Crystals that contain palladium: elastic constant C13, transverse speed of sound, longitudinal speed of sound and density

For this comparison I took 8 crystals that contain palladium and calculated their elastic constant C13, transverse speed of sound, longitudinal speed of sound and density with LDA, using SIESTA. I should mention that LDA usually underestimates volumes slightly, and the densities therefore come out slightly too high.

\begin{tabular}{lrrrrr}
\hline
crystal & structure & C13 (GPa) & transverse speed of sound (km/s) & longitudinal speed of sound (km/s) & density (g/cm³) \\
\hline
CuPdO2 & R-3m & 172 & 2.610 & 5.87 & 7.916 \\
Zn3Pd & P-6m2 & 110 & 2.407 & 4.87 & 9.398 \\
ZnPd & P4/mmm & 177 & 2.376 & 5.01 & 10.831 \\
Ag3Pd & P-6m2 & 101 & 2.055 & 4.41 & 11.469 \\
PdTe & NiAs type & 91 & 1.694 & 4.10 & 9.296 \\
AuPd & P4/mmm & 204 & 1.603 & 4.00 & 16.500 \\
Pd2NCl & P-4m2 & 115 & 1.577 & 4.63 & 7.499 \\
Au3Pd & P-6m2 & 140 & 1.433 & 3.70 & 18.020 \\
\hline
\end{tabular}

The highest transverse speed of sound in the table belongs to CuPdO2, at 2.610 km/s, and the lowest to Au3Pd, at 1.433 km/s. Crystals with a higher transverse speed of sound mostly turn out to have a higher longitudinal speed of sound as well. The tendency does not hold for PdTe compared with Pd2NCl. Although the transverse speed of sound of PdTe is higher (1.694 km/s against 1.577 km/s), its longitudinal speed of sound, 4.10 km/s, is lower than the 4.63 km/s of Pd2NCl.